For 13 crystals of space group Pmm2, the volume per atom, formation energy and minimum direct gap were calculated with PBE, using VASP. The results are collected in the table that follows.

```json
[
  {"crystal": "Al2In2Sb3P", "volume per atom (Å³)": 30.43, "formation energy (eV/atom)": -0.1686, "minimum direct gap (eV)": 0.2},
  {"crystal": "Al2InBN4", "volume per atom (Å³)": 10.91, "formation energy (eV/atom)": -0.2329, "minimum direct gap (eV)": 0.9},
  {"crystal": "AlGaSbP", "volume per atom (Å³)": 25.19, "formation energy (eV/atom)": -0.2685, "minimum direct gap (eV)": 0.3},
  {"crystal": "Al3Ga3As5N", "volume per atom (Å³)": 21.30, "formation energy (eV/atom)": -0.2899, "minimum direct gap (eV)": 0.5},
  {"crystal": "Al6AsP5", "volume per atom (Å³)": 21.28, "formation energy (eV/atom)": -0.6027, "minimum direct gap (eV)": 1.4},
  {"crystal": "ZrHfPb2S6", "volume per atom (Å³)": 26.34, "formation energy (eV/atom)": -1.0214, "minimum direct gap (eV)": 1.3},
  {"crystal": "CsLaTeSe", "volume per atom (Å³)": 53.89, "formation energy (eV/atom)": -1.3938, "minimum direct gap (eV)": 1.8},
  {"crystal": "Sc6AlGaN8", "volume per atom (Å³)": 11.00, "formation energy (eV/atom)": -1.5255, "minimum direct gap (eV)": 0.5},
  {"crystal": "TaPb2BiO6", "volume per atom (Å³)": 17.67, "formation energy (eV/atom)": -1.7120, "minimum direct gap (eV)": 1.9},
  {"crystal": "K2TaNbO6", "volume per atom (Å³)": 13.22, "formation energy (eV/atom)": -2.6157, "minimum direct gap (eV)": 2.1},
  {"crystal": "Zr2HfGeO8", "volume per atom (Å³)": 11.25, "formation energy (eV/atom)": -2.8596, "minimum direct gap (eV)": 1.0},
  {"crystal": "BaHf2SnO6", "volume per atom (Å³)": 14.65, "formation energy (eV/atom)": -2.9645, "minimum direct gap (eV)": 3.2},
  {"crystal": "Ba2ScTaO6", "volume per atom (Å³)": 14.49, "formation energy (eV/atom)": -3.1297, "minimum direct gap (eV)": 1.6}
]
```

The minimum direct gap ranges from 0.2 eV for Al2In2Sb3P to 3.2 eV for BaHf2SnO6. The table points to an inverse tendency: the minimum direct gap mostly declines as the formation energy grows. One departure from the rule concerns CsLaTeSe and Zr2HfGeO8. Although CsLaTeSe has the higher formation energy (−1.3938 eV/atom, compared with −2.8596 eV/atom), its minimum direct gap of 1.8 eV is larger than the 1.0 eV of Zr2HfGeO8. A mean minimum direct gap of 0.6 eV is found for the 6 entries that contain aluminium, compared with 1.8 eV for the rest. Because PBE typically yields slightly larger volumes than measurement, its densities tend to be slightly underestimated.